Below are calculated values of effective electron mass and band gap for 9 crystals of space group P3m1. The calculations used PBEsol+D3(BJ) in Quantum ESPRESSO. Before these calculations, each structure had been relaxed with PBEsol.

| crystal | electron mass (mₑ) | band gap (eV) |
|---|---|---|
| AlGaInN3 | 0.132 | 0.79 |
| AlGaInP3 | 0.125 | 1.07 |
| Al6As5P | 0.317 | 1.28 |
| AlBSbP | 0.261 | 0.59 |
| Mg8SeS7 | 0.246 | 2.65 |
| Mg6TeSeS4 | 0.230 | 1.11 |
| Ga6As5P | 0.039 | 0.58 |
| Al2GaIn3P6 | 0.130 | 0.81 |
| Mg3ZnSiGeO8 | 0.360 | 3.35 |

Crystals with a larger band gap mostly have a larger effective electron mass as well. The tendency has exceptions. AlGaInP3 has a larger band gap than AlBSbP, at 1.07 eV against 0.59 eV. Yet its effective electron mass is smaller, at 0.125 mₑ against 0.261 mₑ. AlBSbP and Ga6As5P match closely in band gap (0.59 eV, 0.58 eV). Their effective electron mass values of 0.261 mₑ and 0.039 mₑ do not. Mg3ZnSiGeO8 has the largest band gap in the table, at 3.35 eV. Ga6As5P has the smallest, at 0.58 eV. Band gaps calculated with PBEsol+D3(BJ) are usually smaller than measured ones.